What follows is a table of lattice parameter b and band gap on the k-point mesh for 11 crystals of space group C222_1, computed with VASP at the PBE+U level. Gaps under 0.1 eV are given as zero.

| crystal | b (Å) | gap on the k-point mesh (eV) |
|---|---|---|
| Gd3TaO7 | 10.71 | 3.41 |
| ZnCrCu2O4 | 8.58 | 0.86 |
| K2Mn2ZnO6 | 9.83 | 0.33 |
| K2MnSi2O6 | 9.96 | 2.93 |
| Tl2CoGe2O6 | 10.08 | 2.40 |
| Cs2NiGe2O6 | 10.29 | 2.73 |
| Na7GdIn4 | 13.14 | 0.00 |
| Rb3NaV2O7 | 10.50 | 3.69 |
| Mn2Si2Pb2O9 | 10.32 | 0.99 |
| Rb2MnSn2O6 | 10.85 | 1.07 |
| K2NiSn2O6 | 10.84 | 1.53 |

There is no evident connection between the lattice parameter b and the band gap on the k-point mesh of the crystals listed here. Of all entries, Rb3NaV2O7 has the largest band gap on the k-point mesh, at 3.69 eV, while Na7GdIn4 has the smallest band gap on the k-point mesh, at 0.00 eV. With lattice parameters b of 10.71 Å and 10.85 Å, Gd3TaO7 and Rb2MnSn2O6 are almost alike in this respect, yet their band gaps on the k-point mesh differ clearly, at 3.41 eV and 1.07 eV.